The effective hole mass, minimum direct gap and effective electron mass shown here were calculated for 12 crystals that contain magnesium with Quantum ESPRESSO at the r2SCAN level. Before these calculations, the structures were relaxed with PBEsol.

```
crystal          structure  hole mass (mₑ)  minimum direct gap (eV)  electron mass (mₑ)
MgCdHgS3              P3m1           0.314                    1.016                 0.1
BaMg2P2              P-3m1           0.374                    2.125                 0.4
CsMgF3    cubic perovskite           1.303                    8.033                 0.4
MgO              rock salt           0.884                    5.490                 0.4
MgS              rock salt           0.520                    4.665                 0.4
MgS                 P6_3mc           0.795                    4.090                 0.3
MgAl2C2              P-3m1           0.601                    3.350                 0.4
MgBeHgS3              P3m1           0.621                    1.617                 0.2
MgMoN2            P6_3/mmc           0.411                    1.817                 0.6
MgHg3S4                 Pm           0.202                    0.495                 0.1
MgZnHgS3              P3m1           0.422                    1.212                 0.2
Mg3P2                P-3m1           0.334                    2.423                 0.3
```

Most crystals with a larger effective hole mass also have a larger minimum direct gap, with some exceptions. The trend does not always hold. MgBeHgS3 has a larger effective hole mass than Mg3P2 (0.621 mₑ against 0.334 mₑ), yet its minimum direct gap is smaller: 1.617 eV compared with 2.423 eV.

Splitting the table by whether the crystals contain mercury gives a mean minimum direct gap of 1.085 eV for those 4 and 3.999 eV for the others. The minimum direct gap ranges from 0.495 eV for MgHg3S4 to 8.033 eV for CsMgF3.